# Table of minimum direct gap, maximum zone-centre phonon frequency without LO shift and mean nearest-neighbour distance: crystals of three elements

For 9 crystals of three elements, the minimum direct gap, maximum zone-centre phonon frequency without LO shift and mean nearest-neighbour distance below were computed with r2SCAN using the unnamed code. Mean atomic mass comes from the formula, not from the calculations.

| crystal | structure | mean atomic mass (u) | minimum direct gap (eV) | max. phonon at Γ, no LO shift (cm⁻¹) | mean nearest-neighbour distance (Å) |
|---|---|---|---|---|---|
| MgCd5Te6 | P3m1 | 113 | 1.4 | 262.38 | 2.83 |
| In2Ge2O7 | C2/m | 44 | 2.7 | 1020.37 | 1.81 |
| AlGaO3 | Cm | 29 | 4.2 | 805.56 | 1.82 |
| ZrTiO4 | Pc | 34 | 3.4 | 781.35 | 1.91 |
| BaTiO3 | P2_1/m | 47 | 4.5 | 820.27 | 1.98 |
| TaCu3S4 | I-42m | 62 | 0.9 | 415.99 | 2.29 |
| GaAlN2 | P4/mmm | 31 | 2.9 | 671.05 | 2.07 |
| K2TiAs2 | Ibam | 55 | 0.6 | 376.86 | 2.83 |
| LiInO2 | P6_3/mmc | 38 | 2.4 | 917.21 | 1.88 |

Of all entries, In2Ge2O7 has the highest maximum zone-centre phonon frequency without LO shift, at 1020.37 cm⁻¹, while MgCd5Te6 has the lowest, at 262.38 cm⁻¹. Broadly, maximum zone-centre phonon frequency without LO shift and mean nearest-neighbour distance run opposite, so a higher maximum zone-centre phonon frequency without LO shift usually means a smaller mean nearest-neighbour distance. Compare BaTiO3 and AlGaO3: the maximum zone-centre phonon frequency without LO shift is 820.27 cm⁻¹ against 805.56 cm⁻¹, so higher for BaTiO3, but the mean nearest-neighbour distance of BaTiO3, 1.98 Å, is larger than the 1.82 Å of AlGaO3. Averaged over the 5 crystals that contain oxygen, the maximum zone-centre phonon frequency without LO shift is 868.95 cm⁻¹, against 431.57 cm⁻¹ for the remainder.